Below are 12 crystals that contain zinc with their band gap, formation energy and volume per atom. The values come from calculations with PBEsol, run in VASP. The calculations do not give the mean atomic mass. The formula does.

```
crystal       structure  band gap (eV)  mean atomic mass (u)  formation energy (eV/atom)  volume per atom (Å³)
ZnSiP2             P3m1            0.0                  38.9                       -0.18                  18.9
ZnAu2GeSe2S2       Fmm2            0.0                  94.3                       -0.19                  22.4
La2Zn2CoNi7       P-6m2            0.0                  73.2                       -0.28                  14.2
Zn2AlCuTe4        I-42m            1.2                  91.5                       -0.35                  27.4
ZnHg2SeS2          Imm2            0.0                 101.6                       -0.36                  24.3
ZnCu2SnSe2S2         C2            0.0                  66.7                       -0.42                  21.0
Mg7ZnSe8           Cmmm            0.9                  54.2                       -1.15                  20.0
ZnCuSn2O6            R3            0.0                  46.2                       -1.38                  11.2
MnZn2O3            Imm2            0.0                  38.9                       -1.42                  12.1
MgZnGeO3           P3m1            0.8                  35.1                       -1.59                  13.1
Ti3ZnCdO8           R3m            1.9                  34.6                       -2.49                  11.9
Sc4ZnCdO8           R3m            3.2                  34.7                       -2.86                  12.6
```

The volume per atom and the mean atomic mass tend to rise together. A larger volume per atom mostly goes with a higher mean atomic mass. MgZnGeO3 is an exception. Its volume per atom is larger than that of ZnCuSn2O6 (13.1 Å³ against 11.2 Å³). But its mean atomic mass is lower: 35.1 u against 46.2 u. Compare also Mg7ZnSe8 with La2Zn2CoNi7. Mg7ZnSe8 has the larger volume per atom of the two (20.0 Å³ and 14.2 Å³). Even so, the mean atomic mass of Mg7ZnSe8 is lower: 54.2 u, against 73.2 u for La2Zn2CoNi7. The volume per atom is largest for Zn2AlCuTe4 (27.4 Å³) and smallest for ZnCuSn2O6 (11.2 Å³). Among the crystals, 5 contain oxygen. On average, their volume per atom is 12.2 Å³. The remaining crystals average 21.2 Å³.